## Table of mean nearest-neighbour distance and surface energy for films that contain germanium

Here we collect 17 films that contain germanium and list their mean nearest-neighbour distance and surface energy. All values were calculated with PET-OMat-S, using UPET 0.3.1.

| crystal | crystal structure | film | mean nearest-neighbour distance (Å) | surface energy (J/m²) |
|---|---|---|---|---|
| MoSiGe(100) | I4mm | 4.9 Å | 2.492 | 2.0 |
| Ni2SiGe(010) | P2_1/m | 8.4 Å | 2.286 | 1.5 |
| TiVGe4(110) | F222 | 8.5 Å | 2.557 | 1.5 |
| TaGe2(0001) | P6_222 | 13.5 Å | 2.660 | 1.5 |
| Mn2SiGe(100) | P2_1 | 13.7 Å | 2.386 | 1.4 |
| TiSiGe(001) | C2/c | 4.4 Å | 2.516 | 1.4 |
| NiPdSiGe(010) | Pmc2_1 | 11.9 Å | 2.381 | 1.3 |
| NbCo6Ge6(10-11) | P6/mmm | 3.7 Å | 2.323 | 1.3 |
| RhGe(001) | P2_13 | 9.7 Å | 2.508 | 1.1 |
| Si5Ge2C(100) | I-4 | 5.3 Å | 2.117 | 1.1 |
| Si2GeC(100) | Pmn2_1 | 8.6 Å | 2.005 | 1.0 |
| LaFeGe3(100) | I4mm | 4.3 Å | 2.575 | 1.0 |
| SrZnCuGe2(100) | I-4m2 | 8.5 Å | 2.635 | 0.8 |
| Na2Au2GePb(010) | Cm | 6.9 Å | 2.772 | 0.4 |
| SrMoGeO6(11-20) | P312 | 5.2 Å | 1.838 | 0.4 |
| LiGe(001) | I4_1/amd | 17.1 Å | 2.712 | 0.4 |
| Cu2GeTeS2(100) | Imm2 | 3.9 Å | 2.276 | 0.2 |

Sorting the table by surface energy does not put the mean nearest-neighbour distance in any recognisable order. Of all the crystals listed, Na2Au2GePb(010) has the largest mean nearest-neighbour distance (2.772 Å) and SrMoGeO6(11-20) the smallest (1.838 Å).